# Debye temperature and maximum zone-centre phonon frequency without LO shift of crystals that contain gold

In this experiment 9 crystals that contain gold were calculated with PET-OMat-S in UPET 0.3.1, and their Debye temperature and maximum zone-centre phonon frequency without LO shift are set out below. The column of mean atomic mass derives from the formula alone, not from the calculations.

| crystal | elastic Debye temperature (K) | mean atomic mass (u) | max. phonon at Γ, no LO shift (cm⁻¹) |
|---|---|---|---|
| AlGa3Au2P6 (Cm) | 263 | 67.99 | 431.7 |
| LaMgAlAu (F-43m) | 166 | 96.79 | 211.6 |
| VAu4O4 (I-42m) | 192 | 100.31 | 733.0 |
| Co5AuSn6 (P-3m1) | 257 | 100.32 | 207.8 |
| ZrInCoAu (P4mm) | 169 | 115.49 | 186.6 |
| InNi3AuBi (P3m1) | 188 | 116.14 | 175.9 |
| GaIn2AuSb4 (R3m) | 143 | 122.92 | 194.4 |
| Au3Pd (Cu3Au type) | 153 | 174.33 | 157.4 |
| FeAu7 (Fm-3m) | 118 | 179.33 | 149.1 |

The highest Debye temperature belongs to AlGa3Au2P6 (263 K) and the lowest to FeAu7 (118 K). The Debye temperature and the mean atomic mass broadly run against each other: crystals whose Debye temperature is higher mostly have a lower mean atomic mass. A departure from this is found for Co5AuSn6 and LaMgAlAu. Although the Debye temperature of Co5AuSn6 is higher (257 K versus 166 K), its mean atomic mass is higher (100.32 u versus 96.79 u).